## Mean nearest-neighbour distance, transverse speed of sound and entropy at 298 K for a set of crystals of space group I-4m2

Below you will find 12 crystals of space group I-4m2 with their mean nearest-neighbour distance, transverse speed of sound and entropy at 298 K, all of them computed with PBEsol in VASP 6.6.1.

| crystal | mean nearest-neighbour distance (Å) | transverse speed of sound (km/s) | entropy at 298 K (J/(K·mol of atoms)) |
|---|---|---|---|
| Ga3As2N | 2.2430 | 2.9 | 29.2 |
| AlIn4Sb5 | 2.7814 | 2.0 | 43.0 |
| Ga2InSb3 | 2.6858 | 2.1 | 40.8 |
| Ga2InAs3 | 2.4916 | 2.6 | 35.3 |
| Al2GaAsN2 | 2.0304 | 3.6 | 20.4 |
| BeCd2Se3 | 2.4548 | 2.0 | 36.3 |
| ZnCd2Te3 | 2.7274 | 1.7 | 45.4 |
| MgCd2Te2S | 2.6706 | 1.7 | 41.2 |
| TiSi2C3 | 1.9151 | 4.9 | 11.5 |
| Al2InN3 | 1.9468 | 4.2 | 14.4 |
| Ga2InP3 | 2.3938 | 3.2 | 28.4 |
| ZnHg2Te3 | 2.7325 | 1.5 | 49.2 |

The transverse speed of sound ranges from 1.5 km/s for ZnHg2Te3 to 4.9 km/s for TiSi2C3. Crystals with a higher transverse speed of sound mostly have a lower entropy at 298 K. Compare AlIn4Sb5 and MgCd2Te2S: the transverse speed of sound is higher for AlIn4Sb5 (2.0 km/s, against 1.7 km/s), but the entropy at 298 K is higher (43.0 J/(K·mol of atoms), against 41.2 J/(K·mol of atoms)). If you separate the 3 crystals that contain tellurium from the others, the mean transverse speed of sound comes to 1.6 km/s for them and 3.1 km/s for the rest. In the series Ga2InP3 3.2 km/s, Ga2InAs3 2.6 km/s, Ga2InSb3 2.1 km/s, only one element changes, moving down a group of the periodic table, and the transverse speed of sound falls at every step.